### Calculated electron affinity, ionisation energy and minimum direct gap of films with (010) faces

This data set lists the electron affinity, ionisation energy and minimum direct gap of 12 films with (010) faces, all calculated with LDA in GPAW. Structural relaxation was done in a separate, earlier step with PBE, and the values here were computed on the resulting structures.

| crystal | crystal structure | film | electron affinity (eV) | ionisation energy (eV) | minimum direct gap (eV) |
|---|---|---|---|---|---|
| Ge3TeSeS(010) | Cm | 6.0 Å | 4.333 | 5.26 | 1.0 |
| ZnCdHgTe3(010) | Imm2 | 6.9 Å | 4.296 | 5.35 | 1.1 |
| GeSnSb2Te5(010) | Cm | 12.4 Å | 4.119 | 4.66 | 0.5 |
| Zn3TeSeS(010) | Cm | 8.2 Å | 4.018 | 5.88 | 1.9 |
| Ba3Cd2Sb4(010) | C2/m | 4.9 Å | 3.069 | 3.49 | 0.6 |
| Ta2O5(010) | Pmmn | 19.7 Å | 5.052 | 5.96 | 1.9 |
| Pb2O3(010) | P2_1/c | 8.6 Å | 4.643 | 5.54 | 1.0 |
| Si2GeN4(010) | P2_1/m | 7.5 Å | 5.215 | 6.11 | 0.9 |
| ZrHfO4(010) | P2_1/m | 5.4 Å | 2.955 | 5.89 | 2.9 |
| Zr2SO3(010) | – | 10 Å, S at the surface | 5.133 | 7.22 | 2.1 |
| HfO2(010) | Pca2_1 | 15.1 Å | 4.068 | 7.47 | 3.5 |
| BiSeCl(010) | Pnma | 8.3 Å | 4.202 | 6.14 | 2.0 |

Of all entries, HfO2(010) has the highest ionisation energy, at 7.47 eV, while Ba3Cd2Sb4(010) has the lowest ionisation energy, at 3.49 eV. In general, the minimum direct gap follows the ionisation energy: where the ionisation energy is higher, the minimum direct gap is usually larger too. Set against ZnCdHgTe3(010), Si2GeN4(010) breaks the pattern: with 6.11 eV its ionisation energy is higher than the 5.35 eV of ZnCdHgTe3(010), but with 0.9 eV its minimum direct gap is smaller than the 1.1 eV of ZnCdHgTe3(010). The 5 crystals that contain oxygen have a mean ionisation energy of 6.42 eV, compared with 5.27 eV for the rest.